**Comparing crystals of two elements by phonon-limited resistivity at 300 K and transverse speed of sound**

Below you will find 10 crystals of two elements. Their phonon-limited resistivity at 300 K and transverse speed of sound were calculated with PBEsol, and the unnamed code was the program used.

<table>
<tr><th>crystal</th><th>structure</th><th>resistivity from phonons at 300 K (μΩ cm)</th><th>transverse speed of sound (km/s)</th></tr>
<tr><td>LaB6</td><td>Pm-3m</td><td>6.9</td><td>5.295</td></tr>
<tr><td>ScH2</td><td>fluorite</td><td>11.1</td><td>4.870</td></tr>
<tr><td>NbIr3</td><td>Cu3Au type</td><td>7.7</td><td>3.415</td></tr>
<tr><td>TiMo3</td><td>P2/m</td><td>10.2</td><td>3.133</td></tr>
<tr><td>Al2Ir</td><td>P-62m</td><td>10.3</td><td>2.916</td></tr>
<tr><td>TaNi3</td><td>I4/mmm</td><td>9.4</td><td>2.902</td></tr>
<tr><td>TaW2</td><td>I4/mmm</td><td>3.6</td><td>2.623</td></tr>
<tr><td>CuIr2</td><td>I4/mcm</td><td>77.4</td><td>1.714</td></tr>
<tr><td>NbAu3</td><td>P4/mmm</td><td>11.6</td><td>1.700</td></tr>
<tr><td>AgAu</td><td>P4/mmm</td><td>2.3</td><td>1.522</td></tr>
</table>

Among these crystals, LaB6 has the highest transverse speed of sound (5.295 km/s). The lowest value, 1.522 km/s, is found for AgAu. In this set of crystals, the transverse speed of sound does not tell us much about the phonon-limited resistivity at 300 K. The two show no clear connection. Compare CuIr2 and NbAu3: their transverse speed of sound is nearly the same (1.714 km/s and 1.700 km/s), but their phonon-limited resistivity at 300 K differs clearly (77.4 μΩ cm and 11.6 μΩ cm).